### Formation energy and volume per atom across crystals that contain sulfur

Listed are 8 crystals that contain sulfur with their formation energy and volume per atom, as calculated with PBE+D3(BJ) in GPAW 26.7.0.

```
crystal,structure,formation energy (eV/atom),volume per atom (Å³)
Bi2Sb2Te3S3,C2/m,-0.2617,28.752
PtSnSeS3,Pm,-0.4892,20.727
Al4Se3S,P3m1,-0.7121,23.679
Nb4Te2Se3S3,P3m1,-0.8530,21.177
NbWSe2S2,Cm,-0.8878,19.001
HfVSe3S,P3m1,-1.0560,21.055
LaNbS4,Cm,-1.2483,22.525
Zr2TiSe2S4,P-3m1,-1.4569,21.270
```

In this set, the formation energy does not follow the volume per atom in any clear way. Similar volume per atom does not mean similar formation energy: PtSnSeS3 and HfVSe3S have 20.727 Å³ and 21.055 Å³, but -0.4892 eV/atom and -1.0560 eV/atom. The formation energy is highest for Bi2Sb2Te3S3, at -0.2617 eV/atom, and lowest for Zr2TiSe2S4, at -1.4569 eV/atom.